Calculated lattice parameter a and band gap of crystals of space group P-4m2

The table lists the lattice parameter a and band gap of 17 crystals of space group P-4m2, which I calculated with revTPSS in VASP.

```
crystal     a (Å)  band gap (eV)
Ga2SbAs      4.18           0.00
In2AsP       4.25           0.20
Ti2Pt2SiGe   4.16           0.94
B2SbAs       3.54           0.68
HfSnO4       3.57           1.90
Hg2TeSe      4.54           0.00
LaNbO4       3.63           1.42
Zn3Ni3Au2    3.71           0.00
GeSn2Pb4C    4.36           0.00
LaTaO4       3.62           2.02
GaInSb2      4.48           0.00
CdSnAs2      4.28           0.00
InAuP2       4.51           0.00
InBN2        2.92           0.57
Cd2SeS       4.26           0.91
ZrTiO4       3.51           2.45
In2PN        3.88           0.00
```

The lattice parameter a ranges from 2.92 Å for InBN2 to 4.54 Å for Hg2TeSe. Most crystals with a larger lattice parameter a have a smaller band gap. This does not hold for Cd2SeS and Zn3Ni3Au2. With 4.26 Å against 3.71 Å, Cd2SeS has the larger lattice parameter a, yet its band gap is larger: 0.91 eV against 0.00 eV. LaNbO4 and InBN2 are a further exception: LaNbO4 has the larger lattice parameter a (3.63 Å against 2.92 Å), yet its band gap is larger than that of InBN2 (1.42 eV against 0.57 eV).